For 10 crystals of space group I-4m2 that contain selenium, we collect here the elastic constant C33, mean nearest-neighbour distance and Poisson's ratio as calculated with LDA using CP2K. It is worth keeping in mind that such calculations say nothing about whether every one of these crystals can be made. Some are known only on paper.

```
crystal	C33 (GPa)	mean nearest-neighbour distance (Å)	Poisson's ratio
ScBSe3	171.7	2.28	0.2874
Zn2CdSeS2	99.3	2.37	0.3326
Zn5TeSe2S2	96.5	2.39	0.3093
Mg3SeS2	67.5	2.47	0.3438
In2CuAsSe2	83.8	2.49	0.3297
Cd3SeS2	74.3	2.53	0.3694
Cd5Se2S3	73.4	2.55	0.3691
Hg5Se2S3	71.3	2.56	0.3856
In2CuBiSe2	64.8	2.57	0.3569
Hg5TeSe4	63.0	2.66	0.3795
```

There is a general trend for the mean nearest-neighbour distance to be smaller where the elastic constant C33 is higher. Still, there are departures from the trend, such as Cd3SeS2 and Mg3SeS2. Here Cd3SeS2 has the higher elastic constant C33, at 74.3 GPa against 67.5 GPa, while its mean nearest-neighbour distance is larger, at 2.53 Å against 2.47 Å. The mean nearest-neighbour distance spans from 2.28 Å for ScBSe3 up to 2.66 Å for Hg5TeSe4.